Calculated effective electron mass and band gap across crystals of four elements

Using MS1 in VASP, we calculated the effective electron mass and band gap of 6 crystals of four elements, and the results are listed below. Structure relaxation was done separately, with r2SCAN, ahead of the calculations reported here. The mean atomic mass is not a calculated result. It follows directly from the formula.

\begin{tabular}{lrrrr}
\hline
crystal & structure & electron mass (mₑ) & mean atomic mass (u) & band gap (eV) \\
\hline
CaMgC2O6 & R-3 & 2.15 & 18.4 & 5.867 \\
CaZnC2O6 & R-3 & 0.99 & 22.5 & 4.713 \\
CaCdC2O6 & R-3 & 0.86 & 27.3 & 4.230 \\
Al5SbAsP3 & R3m & 0.34 & 42.5 & 0.521 \\
B5SbAsP3 & R3m & 0.34 & 34.4 & 0.446 \\
AlGa4P4N & R3m & 0.18 & 44.4 & 0.634 \\
\hline
\end{tabular}

The largest effective electron mass in the table belongs to CaMgC2O6 (2.15 mₑ). The smallest effective electron mass belongs to AlGa4P4N (0.18 mₑ). On the whole, effective electron mass and mean atomic mass pull in opposite directions here: where the effective electron mass is larger, the mean atomic mass is usually lower. On average, the effective electron mass is 1.33 mₑ for the 3 crystals that contain calcium, and 0.29 mₑ for the others.